**Computed mean nearest-neighbour distance, layer spacing and energy above the bulk across sheets that contain iodine**

Here we compare mean nearest-neighbour distance, layer spacing and energy above the bulk for 8 sheets that contain iodine. The values come from calculations with MACE-MPA-0+D3(BJ), run in MACE 0.3.16.

```
crystal      form  mean nearest-neighbour distance (Å)  layer spacing (Å)  energy above the bulk (J/m²)
Li4I2O   3 layers                                2.220               7.58                         0.497
NiI2     2 layers                                2.706               6.54                         0.332
AgI      3 layers                                2.901               6.44                         0.266
MgI2     2 layers                                2.922               6.86                         0.216
BiI3     3 layers                                3.086               6.82                         0.212
HgI2     5 layers                                2.847               6.17                         0.203
SnPbI6   2 layers                                2.945               6.66                         0.201
PbI2     3 layers                                3.250               7.02                         0.186
```

Mean nearest-neighbour distance and layer spacing do not follow each other in any clear way in this set. Of all the crystals here, Li4I2O has the largest layer spacing. Its value is 7.58 Å. The smallest layer spacing is that of HgI2, 6.17 Å.